## Antimony-doped crystals compared by distance to the site's neighbours, maximum gap near the Fermi level and change in volume per atom

With PBE in the unnamed code, we calculate the distance to the site's neighbours, maximum gap near the Fermi level and change in volume per atom of 8 antimony-doped crystals and list them below.

```
crystal     crystal structure                                                                  defect  mean distance to neighbours (Å)  max. gap near the Fermi level (eV)  change in volume (%)
ZnSnO3                   C2/m                                              Sb-doped, cell of 30 atoms                            2.150                                1.49                 3.566
SiC                    P6_3mc                                              Sb-doped, cell of 32 atoms                            2.076                                2.15                 3.013
ZnCdTe2                   R3m                                              Sb-doped, cell of 28 atoms                            3.004                                0.68                 1.954
Zn3CdSeS3                  Cm     Sb-doped, +1.6% biaxial strain in the (001) plane, cell of 32 atoms                            2.618                                0.59                 1.189
SiGe2Sn3N8                 Pm                                              Sb-doped, cell of 42 atoms                            2.052                                0.62                 0.889
HfZn2SnO6                  R3                                              Sb-doped, cell of 40 atoms                            2.138                                1.88                 0.883
AlCuSeS                    Cm  Sb-doped, −2.25% biaxial strain in the (11-20) plane, cell of 36 atoms                            2.581                                0.36                 0.567
TiSn3S8                  R-3m                                              Sb-doped, cell of 48 atoms                            2.613                                0.23                 0.229
```

Where the maximum gap near the Fermi level is larger, the change in volume per atom tends to be larger too. Sb-doped HfZn2SnO6 and Sb-doped ZnCdTe2 break the tendency. The maximum gap near the Fermi level is larger for Sb-doped HfZn2SnO6 (1.88 eV, against 0.68 eV), while the change in volume per atom is smaller for Sb-doped HfZn2SnO6 (0.883 %, against 1.954 %). The mean maximum gap near the Fermi level comes to 0.39 eV for the 3 crystals that contain sulfur, against 1.36 eV for the rest.